Calculated band gap, work function and surface energy for films that contain antimony

Below you will find band gap, work function and surface energy of 7 films that contain antimony. The numbers come from PBE calculations run in GPAW 26.7.0.

| crystal | crystal structure | film | band gap (eV) | work function (eV) | surface energy (J/m²) |
|---|---|---|---|---|---|
| ZnSnSb2(110) | I-42d | 6.8 Å | 0.00 | 4.622 | 0.456 |
| BiSb(010) | P2_1/m | 8.9 Å | 0.00 | 3.895 | 0.352 |
| MnSb(10-10) | NiAs type | 7.1 Å | 0.00 | 4.664 | 0.802 |
| TaNbSb2(010) | Imm2 | 7.5 Å | 0.00 | 4.483 | 1.646 |
| SnSb(100) | P4/mmm | 15.5 Å | 0.00 | 4.030 | 0.339 |
| Ga5Sb2As3(100) | C2 | 4.7 Å | 0.00 | 4.107 | 0.761 |
| HgSb4(001) | P2_1/c | 19.1 Å | 0.00 | 4.438 | 0.382 |

For surface energy, the range runs from 0.339 J/m² for SnSb(100) up to 1.646 J/m² for TaNbSb2(010). In most cases a higher surface energy goes along with a larger work function. BiSb(010) goes against this: its surface energy is higher than that of SnSb(100) (0.352 J/m² against 0.339 J/m²), yet its work function is smaller (3.895 eV against 4.030 eV).